This section records the mean nearest-neighbour distance and formation energy calculated for 20 crystals that contain barium. All values came from PBEsol calculations carried out in VASP.

| crystal | structure | mean nearest-neighbour distance (Å) | formation energy (eV/atom) |
|---|---|---|---|
| BaHgPb | C2/m | 3.1658 | −0.581 |
| BaPb2Sb2 | Cmc2_1 | 3.0936 | −0.379 |
| BaMgSi3 | I-4m2 | 2.7790 | −0.228 |
| BaCa3Sb2O | I4mm | 2.7518 | −1.687 |
| Ba3ZrTi2Se9 | P4mm | 2.6872 | −1.497 |
| BaHgSe2 | R-3m | 2.6388 | −1.017 |
| BaPSe3 | P2_1/c | 2.4167 | −1.028 |
| Ba2NbSnO6 | P4/mmm | 2.2137 | −2.627 |
| BaSrPdO3 | Imm2 | 2.2044 | −2.085 |
| BaZr3O6 | P4/mmm | 2.2004 | −2.823 |
| Ba2TaBiO6 | C2/m | 2.1690 | −2.627 |
| Ba2ScRuO6 | Fm-3m | 2.1542 | −2.574 |
| Ba3SrNb2O9 | P6_3/mmc | 2.1524 | −2.997 |
| BaTaAlPbO6 | F-43m | 2.1227 | −2.716 |
| BaCaTi2O6 | Fm-3m | 2.1222 | −3.198 |
| BaSrRu2O6 | Amm2 | 2.1087 | −1.815 |
| Ba2LaCu3O6 | P4/mmm | 2.0990 | −1.951 |
| BaZrCuO4 | I4mm | 2.0877 | −2.361 |
| BaCaTi2O6 | Amm2 | 1.9984 | −3.220 |
| Ba3TiMoO8 | R3m | 1.9723 | −2.883 |

The formation energy ranged from −3.220 eV/atom for BaCaTi2O6 (Amm2) to −0.228 eV/atom for BaMgSi3. Crystals with a higher formation energy tended to have a larger mean nearest-neighbour distance as well. This tendency did not hold for Ba2LaCu3O6 and BaZr3O6. Although Ba2LaCu3O6 had the higher formation energy (−1.951 eV/atom against −2.823 eV/atom), its mean nearest-neighbour distance of 2.0990 Å was smaller than the 2.2004 Å of BaZr3O6. Splitting the table gave a mean formation energy of −2.540 eV/atom for the 14 crystals that contain oxygen and of −0.788 eV/atom for the others.